## Computed density of states near the Fermi level, mean nearest-neighbour distance, density and formation energy for a set of crystals that contain thallium

Listed below are 12 crystals that contain thallium together with their density of states near the Fermi level, mean nearest-neighbour distance, density and formation energy. Each value comes from a calculation with PBE+D3(BJ) in VASP 6.6.1.

\begin{tabular}{lrrrrr}
\hline
crystal & structure & DOS within 0.2 eV of the Fermi level (states/eV per atom) & mean nearest-neighbour distance (Å) & density (g/cm³) & formation energy (eV/atom) \\
\hline
InTlTe3 & R3m & 0.52 & 3.010 & 7.640 & -0.1340 \\
VTlP2Br2 & P-6m2 & 0.51 & 2.666 & 5.747 & -0.3520 \\
Tl2BiSb & P4/mmm & 0.46 & 3.345 & 10.393 & 0.0128 \\
TlAuS2 & P3m1 & 0.36 & 2.524 & 7.641 & -0.0301 \\
ScTl2AsP2 & P-6m2 & 0.28 & 2.617 & 5.822 & 0.0243 \\
CsTlI3 & cubic perovskite & 0.27 & 3.343 & 5.063 & -1.1219 \\
CsTlBr3 & cubic perovskite & 0.23 & 3.134 & 4.940 & -1.3193 \\
CsTlCl3 & cubic perovskite & 0.21 & 2.989 & 4.377 & -1.4261 \\
CsTlF3 & cubic perovskite & 0.19 & 2.575 & 6.083 & -2.2370 \\
Tl2GePbTe2 & R3m & 0.16 & 2.831 & 7.362 & 0.0954 \\
GaTlTeSe & P-3m1 & 0.14 & 2.665 & 6.700 & -0.1889 \\
GaTlTe2 & P-6m2 & 0.10 & 2.738 & 6.646 & -0.1342 \\
\hline
\end{tabular}

Knowing the density of states near the Fermi level of a crystal in this table says little about its mean nearest-neighbour distance. At the upper end of the density of states near the Fermi level values is InTlTe3, with 0.52 states/eV per atom. At the lower end is GaTlTe2, with 0.10 states/eV per atom.